Results for crystals that contain selenium: minimum direct gaps

For 12 crystals that contain selenium, the minimum direct gaps were calculated with PBE using GPAW 26.7.0, and the results are given below. The geometries are those obtained from an earlier relaxation with LDA. The column for the mean atomic mass is derived from the chemical formula of each crystal. It is not shown by calculations of this type that all of these crystals can be made. Some have so far only been described on paper.

```
crystal             minimum direct gap (eV)  mean atomic mass (u)
Pb4TeSe3 (Imm2)                        0.84                149.16
MgPbTeSe (P3m1)                        1.31                109.52
GaTlSe2 (I4/mcm)                       0.18                108.01
ZnCd2Te2Se (Imm2)                      0.80                104.06
Cs2Hg2Sb2SeS5 (Cm)                     1.41                 95.82
Cs2Zn2Sb2SeS5 (Cm)                     1.05                 73.28
GaCuSe2 (I-42d)                        0.31                 72.80
ZnSe (zinc blende)                     1.56                 72.18
FeSe2 (Pnnm)                           0.98                 71.26
Mg2Cd2SeS3 (Pmm2)                      1.81                 56.07
Zn4SeS3 (P3m1)                         1.83                 54.58
Be2Cd2SeS3 (Pmm2)                      1.58                 52.25
```

The mean atomic mass and the minimum direct gap largely run in opposite directions: the larger the minimum direct gap, the lower the mean atomic mass in most cases. Against this tendency, the mean atomic mass of MgPbTeSe (109.52 u) is higher than that of GaCuSe2 (72.80 u), even though the minimum direct gap of MgPbTeSe (1.31 eV) is larger than that of GaCuSe2 (0.31 eV). Another exception is given by Cs2Hg2Sb2SeS5 and FeSe2. Although the minimum direct gap of Cs2Hg2Sb2SeS5 is larger than that of FeSe2 (1.41 eV against 0.98 eV), the mean atomic mass of Cs2Hg2Sb2SeS5 is higher (95.82 u against 71.26 u). When the table is divided into the 5 crystals that contain sulfur and the rest, mean values of the minimum direct gap of 1.54 eV and 0.85 eV are found.